# Films with (110) faces that contain nitrogen, calculated band gap and ionisation energy

The following band gap and ionisation energy values were obtained from GPAW 26.7.0 calculations with HSE06@PBE. The set comprised 6 films with (110) faces that contain nitrogen. The structures were not relaxed in these runs. They had been relaxed earlier with r2SCAN.

```json
[
  {"crystal": "Si2N2O(110)", "crystal structure": "Cmc2_1", "film": "4.7 Å", "band gap (eV)": 4.872, "ionisation energy (eV)": 7.70},
  {"crystal": "BN(110)", "crystal structure": "zinc blende", "film": "3.8 Å", "band gap (eV)": 1.946, "ionisation energy (eV)": 7.15},
  {"crystal": "NaNO2(110)", "crystal structure": "Imm2", "film": "14.8 Å", "band gap (eV)": 4.353, "ionisation energy (eV)": 6.99},
  {"crystal": "AlN(110)", "crystal structure": "zinc blende", "film": "20.1 Å", "band gap (eV)": 4.096, "ionisation energy (eV)": 6.56},
  {"crystal": "Li4HN(110)", "crystal structure": "I4_1/a", "film": "5.1 Å", "band gap (eV)": 2.642, "ionisation energy (eV)": 4.14},
  {"crystal": "NbN(110)", "crystal structure": "I4_1md", "film": "17.5 Å", "band gap (eV)": 0.766, "ionisation energy (eV)": 3.01}
]
```

The ionisation energy ranged from 3.01 eV for NbN(110) to 7.70 eV for Si2N2O(110). Crystals with a higher ionisation energy generally had a larger band gap as well. Against the tendency, BN(110) shows a higher ionisation energy than AlN(110) (7.15 eV vs. 6.56 eV), while its band gap is smaller (1.946 eV vs. 4.096 eV).